We calculated the formation energy and elastic constant C44 of 8 crystals of space group R3 that contain oxygen with PBEsol, using Quantum ESPRESSO 7.5, and the results are collected in the following table.

```json
[
  {"crystal": "NaLiTaNbO6", "formation energy (eV/atom)": -2.6454, "C44 (GPa)": 59},
  {"crystal": "LiHgAs3O6", "formation energy (eV/atom)": -1.0967, "C44 (GPa)": 8},
  {"crystal": "KHgAs3O6", "formation energy (eV/atom)": -1.1119, "C44 (GPa)": 7},
  {"crystal": "MgZnSn2O6", "formation energy (eV/atom)": -1.8845, "C44 (GPa)": 50},
  {"crystal": "NaLiTa2O6", "formation energy (eV/atom)": -2.7252, "C44 (GPa)": 79},
  {"crystal": "ScAlGa2O6", "formation energy (eV/atom)": -2.6172, "C44 (GPa)": 90},
  {"crystal": "NaHgAs3O6", "formation energy (eV/atom)": -1.0703, "C44 (GPa)": 3},
  {"crystal": "ScAl3O6", "formation energy (eV/atom)": -3.1956, "C44 (GPa)": 117}
]
```

The data indicate an inverse tendency: where the formation energy is higher, the elastic constant C44 is mostly lower. An exception is LiHgAs3O6: its formation energy (-1.0967 eV/atom) is higher than that of KHgAs3O6 (-1.1119 eV/atom), yet its elastic constant C44 (8 GPa) is higher than that of KHgAs3O6 (7 GPa). Separating the 3 crystals that contain mercury from the others gives mean values of the elastic constant C44 of 6 GPa and 79 GPa, respectively.